**Point defects in crystals that contain selenium: change in volume per atom and distance to the site's neighbours**

This entry records change in volume per atom and distance to the site's neighbours for 7 point defects in crystals that contain selenium. None of the values are measured: each comes from a PET-OMat-S+D3(BJ) calculation in UPET.

| crystal | crystal structure | defect | change in volume (%) | mean distance to neighbours (Å) |
|---|---|---|---|---|
| HfSe2 | CdI2 type | 11.1% Ga | -0.6 | 2.645 |
| InSe | R3m | Cl-doped, cell of 28 atoms | 0.5 | 2.745 |
| Se | P3_121 | 11.1% Br | 2.9 | 2.864 |
| Ga4TeSe2S | P3m1 | 25% P | -2.1 | 2.314 |
| Sb4Te3Se3 | P-1 | Sn-doped, cell of 30 atoms | -0.2 | 3.023 |
| AlSbSe3 | P3m1 | 25% Ti | -2.2 | 2.594 |
| Sn3Se4S2 | P3m1 | 12.5% Cl | 0.3 | 2.802 |

Distance to the site's neighbours runs from 2.314 Å for Ga4TeSe2S with 25% P up to 3.023 Å for Sn-doped Sb4Te3Se3. Distance to the site's neighbours and change in volume per atom broadly go together here: a larger distance to the site's neighbours usually comes with a larger change in volume per atom. Sn-doped Sb4Te3Se3 goes against this: its distance to the site's neighbours is larger than that of Cl-doped InSe (3.023 Å against 2.745 Å), yet its change in volume per atom is smaller (-0.2 % against 0.5 %).